# Computed mean nearest-neighbour distance and band gap of sheets that contain selenium

For 10 sheets that contain selenium, I calculated the mean nearest-neighbour distance and band gap with PBE+D3(BJ), using GPAW 26.7.0. The values are collected below.

| crystal | form | mean nearest-neighbour distance (Å) | band gap (eV) |
|---|---|---|---|
| Zr2Sn2Se3S5 | single layer | 2.561 | 0.0 |
| Fe2TeSe | single layer | 2.439 | 0.0 |
| ZrTeSe | parallel, Se over Zr | 2.748 | 0.0 |
| SiSnSe2S2 | single layer | 2.441 | 0.2 |
| GeSn3Se4S4 | 2 layers | 2.562 | 0.4 |
| AlAuSe2 | 2 layers | 2.447 | 0.5 |
| Bi2Te2Se | turned 180°, Te over Bi | 3.049 | 0.6 |
| AgSbP2Se6 | 2 layers | 2.328 | 1.1 |
| Ga5In3Se8 | 2 layers | 2.514 | 1.2 |
| Ga6TeSe5 | 2 layers | 2.482 | 1.3 |

In this set of crystals, the mean nearest-neighbour distance and the band gap do not appear to be related in any clear way. The 3 crystals that contain sulfur have a mean band gap of 0.2 eV, against 0.7 eV for the others.